A comparison of mean nearest-neighbour distance and surface energy across films that contain oxygen

For 7 films that contain oxygen, the mean nearest-neighbour distance and surface energy were calculated with SevenNet-0+D3(BJ), using SevenNet, and the results are collected in the following table.

| crystal | crystal structure | film | mean nearest-neighbour distance (Å) | surface energy (J/m²) |
|---|---|---|---|---|
| LiGeBO4(100) | I-4 | 6.8 Å | 1.607 | 1.4 |
| Al2O3(0001) | R-3c | 8.7 Å | 1.797 | 2.0 |
| Nb2O5(010) | Pmmn | 12.9 Å | 1.884 | 0.8 |
| Ta2O5(110) | Cmmm | 11.1 Å | 1.915 | 0.8 |
| TiO2(001) | I4_1/amd | 9.5 Å | 1.944 | 1.3 |
| ZrO2(001) | I4_1/amd | 16.2 Å | 2.091 | 1.3 |
| Bi2SeO2(101) | I4/mmm | 7.5 Å | 2.355 | 0.7 |

The surface energy ranges from 0.7 J/m² for Bi2SeO2(101) to 2.0 J/m² for Al2O3(0001). A higher surface energy is, for the most part, accompanied by a smaller mean nearest-neighbour distance. TiO2(001) departs from this trend. Its surface energy is higher than that of Nb2O5(010) (1.3 J/m² against 0.8 J/m²), yet its mean nearest-neighbour distance is larger (1.944 Å against 1.884 Å).